## Calculated density, formation energy and volume per atom of crystals that contain tin

Calculations with VASP at the rev-vdW-DF2 level have now been completed for 10 crystals that contain tin, and the table gives their density, formation energy and volume per atom.

| crystal | structure | density (g/cm³) | formation energy (eV/atom) | volume per atom (Å³) |
|---|---|---|---|---|
| TiSn2Se4S2 | P-3m1 | 5.13 | −0.649 | 23.9 |
| WSn3SeS7 | P3m1 | 5.25 | −0.448 | 22.2 |
| Cd3SnTeSe3 | Pmmm | 6.68 | −0.400 | 25.5 |
| Sn4Te2Se3S3 | Pm | 5.57 | −0.308 | 26.4 |
| SnTeSe | P2_1/m | 5.97 | −0.232 | 30.2 |
| Sn6O | P-31c | 7.19 | −0.224 | 24.0 |
| HgSnTeS | Amm2 | 7.48 | −0.210 | 26.6 |
| Sn4SbAs3Te8S2 | Cm | 6.09 | −0.201 | 28.9 |
| MnPtSn | P4_2/mmc | 10.17 | −0.164 | 20.1 |
| GeSnSb4Te8 | C2/m | 6.33 | −0.147 | 31.8 |

- Ranked by density, MnPtSn stands at the top with 10.17 g/cm³ and TiSn2Se4S2 at the bottom with 5.13 g/cm³.
- Crystals with a higher density mostly have a higher formation energy as well, though not in every case.
- The trend does not hold for HgSnTeS and GeSnSb4Te8. Although HgSnTeS has the higher density (7.48 g/cm³ against 6.33 g/cm³), its formation energy is lower: −0.210 eV/atom against −0.147 eV/atom.
- Averaged over the 5 crystals that contain selenium, the density is 5.72 g/cm³, compared with 7.45 g/cm³ for all others.